This table gives electron affinity, minimum direct gap and ionisation energy for 7 sheets that contain chlorine. They were computed in GPAW 26.7.0 at the LDA level. The crystal structures were relaxed beforehand with r2SCAN+D3(BJ).

```
crystal                       form  electron affinity (eV)  minimum direct gap (eV)  ionisation energy (eV)
BeCl2                     2 layers                   1.682                    6.489                     7.8
AlClO                     2 layers                   2.258                    5.972                     8.0
YCl3                      2 layers                   3.833                    4.553                     8.4
MgCl2                     2 layers                   3.689                    4.182                     7.9
ScAlCl6               single layer                   4.489                    3.686                     8.2
CdCl2      turned 180°, Cl over Cd                   4.619                    3.600                     8.2
Cd3Br4Cl2                 2 layers                   4.447                    3.154                     7.5
```

The largest minimum direct gap in the table belongs to BeCl2, at 6.489 eV, and the smallest to Cd3Br4Cl2, at 3.154 eV. The electron affinity and the minimum direct gap tend to move in opposite directions: a larger electron affinity usually goes with a smaller minimum direct gap. YCl3 departs from this pattern relative to MgCl2. Its electron affinity is larger, 3.833 eV against 3.689 eV, while its minimum direct gap is larger, 4.553 eV against 4.182 eV.